I calculated the ionisation energy, surface energy, minimum direct gap and electron affinity of 16 films with (11-20) faces with PBEsol in GPAW. The results are in the table.

```
crystal           crystal structure    film  ionisation energy (eV)  surface energy (J/m²)  minimum direct gap (eV)  electron affinity (eV)
RbKCl2(11-20)                  R-3m   9.0 Å                     5.8                  0.250                     4.37                    1.39
LaMg2TaO6(11-20)                R-3   5.6 Å                     6.0                  0.978                     3.45                    2.51
KBiS2(11-20)                   R-3m  12.3 Å                     4.5                  0.397                     1.78                    2.71
NaBiS2(11-20)                  R-3m   8.0 Å                     4.8                  0.446                     1.94                    2.99
SrMg2Bi2(11-20)               P-3m1   4.8 Å                     4.4                  0.532                     1.29                    3.15
Mg4TeSeS2(11-20)               P3m1   4.2 Å                     6.2                  0.395                     3.15                    3.16
Pb2SeS(11-20)                  R-3m   8.5 Å                     4.7                  0.350                     1.18                    3.56
ScInO3(11-20)                   R3m   3.4 Å                     5.7                  1.062                     2.16                    3.58
MgZnO2(11-20)                   R3m   8.1 Å                     5.6                  1.233                     2.03                    3.62
SrCd2Sb2(11-20)               P-3m1   7.1 Å                     4.0                  0.616                     0.37                    3.64
CdS(11-20)                 wurtzite   4.1 Å                     6.2                  0.352                     2.33                    3.82
Cd2AsI(11-20)                   R3m   6.7 Å                     5.3                  0.234                     1.43                    3.88
CdSnBiSb(11-20)                 R3m   4.7 Å                     4.7                  0.353                     0.68                    4.18
MgHgSe2(11-20)                  R3m   6.4 Å                     5.6                  0.373                     1.44                    4.19
MgZnHgS3(11-20)                P3m1   7.9 Å                     6.1                  0.402                     1.86                    4.20
AlInTeC(11-20)                  R3m   7.2 Å                     4.6                  0.428                     0.56                    4.22
```

Of the crystals in the table, RbKCl2(11-20) has the largest minimum direct gap, 4.37 eV, and SrCd2Sb2(11-20) the smallest minimum direct gap, 0.37 eV. There is a tendency for the ionisation energy to be higher in crystals whose minimum direct gap is larger. Compare RbKCl2(11-20) with CdS(11-20): minimum direct gap 4.37 eV against 2.33 eV, ionisation energy 5.8 eV against 6.2 eV. The minimum direct gap of RbKCl2(11-20) is larger, and still its ionisation energy is lower. ScInO3(11-20) and MgZnHgS3(11-20) do not fit the tendency either. With 2.16 eV, the minimum direct gap of ScInO3(11-20) is larger than the 1.86 eV of MgZnHgS3(11-20), but the ionisation energy of ScInO3(11-20) is lower, at 5.7 eV against 6.1 eV.